Volume per atom, density, minimum optical phonon frequency and maximum zone-centre phonon frequency without LO shift of crystals of space group Pmm2

This table covers 6 crystals of space group Pmm2. It shows volume per atom, density, minimum optical phonon frequency and maximum zone-centre phonon frequency without LO shift. Each value is a PBEsol result from VASP.

```
crystal    volume per atom (Å³)  density (g/cm³)  min. optical phonon at Γ (cm⁻¹)  max. phonon at Γ, no LO shift (cm⁻¹)
BaCaTi2O6                  12.2             5.01                            -61.8                                   784
TaNb3N4                    10.6            10.11                            180.9                                   614
YCuSO                      16.6             5.01                             79.6                                   483
Al5GaP6                    20.4             2.65                             80.1                                   454
Zn4SeS3                    20.0             4.54                             61.9                                   328
GaBiSbP                    26.8             6.68                             42.5                                   282
```

In most cases, the maximum zone-centre phonon frequency without LO shift is lower when the volume per atom is larger. This is a tendency, not a law. One exception is BaCaTi2O6 compared with TaNb3N4. The volume per atom of BaCaTi2O6 is larger (12.2 Å³ against 10.6 Å³). Its maximum zone-centre phonon frequency without LO shift, 784 cm⁻¹, is still higher than the 614 cm⁻¹ of TaNb3N4. Of all the crystals here, GaBiSbP has the largest volume per atom. Its value is 26.8 Å³. The smallest volume per atom is that of TaNb3N4, 10.6 Å³. Look at the signs in this table. A negative frequency here stands for an imaginary one. Imaginary frequencies mean the structure is not stable in this form.